Here are 9 point defects in crystals that contain yttrium, each with its change in volume per atom and distance to the site's neighbours as calculated by SevenNet-l3i5. The calculations were run in SevenNet.

```
crystal      crystal structure                      defect  change in volume (%)  mean distance to neighbours (Å)
YSc2Al2InN6                 P1                     8.33% C                 0.566                           2.1480
YSb                zinc blende  La-doped, cell of 32 atoms                 0.562                           3.1269
LaY2                     P-6m2                      25% Ca                 3.512                           3.7250
YH2Cl                   P6/mmm                      25% Se                 3.528                           2.6750
YAlNi                    P-62m  Cu-doped, cell of 27 atoms                 0.560                           2.8467
LaY2N3                   P-3m1   O-doped, cell of 24 atoms                -0.583                           2.5703
YOs2                  P6_3/mmc                      25% Hf                -1.930                           3.1422
Y2ScAlN4                   R3m   C-doped, cell of 32 atoms                 0.915                           2.3102
LuYTa2O8                    C2                     6.25% F                 0.708                           2.1303
```

The distance to the site's neighbours ranges from 2.1303 Å for LuYTa2O8 with 6.25% F up to 3.7250 Å for LaY2 with 25% Ca. Knowing the distance to the site's neighbours of a crystal here tells us little about its change in volume per atom. On average, the distance to the site's neighbours is 2.3428 Å for the 3 crystals that contain nitrogen and 2.9410 Å for the remaining ones.